Calculated quantities: formation energy and band gap. Set: 10 crystals of space group P2 that contain oxygen. Method: PBEsol. Program: Quantum ESPRESSO. Mean atomic mass is listed for reference. It is determined by the formula and not by the calculations.

\begin{tabular}{lrrr}
\hline
crystal & mean atomic mass (u) & formation energy (eV/atom) & band gap (eV) \\
\hline
La2TaNbO8 & 56.6 & -3.27 & 3.5 \\
HfTiVWO8 & 49.1 & -2.72 & 0.0 \\
HfSiGePbO8 & 51.2 & -2.13 & 1.6 \\
Y2TaNbO8 & 48.3 & -3.32 & 3.6 \\
ZnCuW2O8 & 52.0 & -1.78 & 0.0 \\
Sc2TaNbO8 & 41.0 & -3.23 & 3.7 \\
LaYNb2O8 & 45.1 & -3.24 & 3.4 \\
HfNbVMoO8 & 45.5 & -2.56 & 0.0 \\
LiInW2O8 & 51.5 & -2.13 & 3.1 \\
HfTi2VO8 & 37.8 & -3.04 & 0.0 \\
\hline
\end{tabular}

In general, where the band gap is larger, the formation energy is lower. LiInW2O8 and HfTi2VO8 deviate from this tendency. LiInW2O8 has the larger band gap of the two (3.1 eV against 0.0 eV), yet its formation energy is higher than that of HfTi2VO8 (-2.13 eV/atom against -3.04 eV/atom). Of the crystals in the table, 3 contain vanadium. Their mean band gap is 0.0 eV, compared with 2.7 eV for the others. Measured band gaps are usually larger than those calculated with PBEsol.